I computed the minimum optical phonon frequency and band gap for 8 crystals of space group P-43m that contain arsenic with r2SCAN, using GPAW 26.7.0, and collect the results in the following table. Unlike the other columns, the mean atomic mass comes from the formula and not from any calculation.

```
crystal   min. optical phonon at Γ (cm⁻¹)  band gap (eV)  mean atomic mass (u)
AlB3As4                             153.0            1.1                  44.9
Al4As3P                             109.1            1.7                  45.5
Si3As4                              102.6            0.7                  54.8
Al3InAs4                             76.5            1.9                  61.9
Ga3AlAs4                             80.6            1.3                  67.0
AlIn3As4                             52.3            0.7                  83.9
In4As3P                              55.0            0.3                  89.4
Sn3As4                               60.6            0.8                  93.7
```

The minimum optical phonon frequency and the mean atomic mass tend to move in opposite directions: where the minimum optical phonon frequency is higher, the mean atomic mass is mostly lower. Not every pair follows this. For Sn3As4 the minimum optical phonon frequency is 60.6 cm⁻¹ and for AlIn3As4 it is 52.3 cm⁻¹, so Sn3As4 has the higher minimum optical phonon frequency, yet the mean atomic mass of Sn3As4, 93.7 u, is higher than that of AlIn3As4, 83.9 u.

I average the minimum optical phonon frequency separately: 61.3 cm⁻¹ for the 3 crystals that contain indium, and 101.2 cm⁻¹ for the rest. The minimum optical phonon frequency ranges from 52.3 cm⁻¹ for AlIn3As4 up to 153.0 cm⁻¹ for AlB3As4.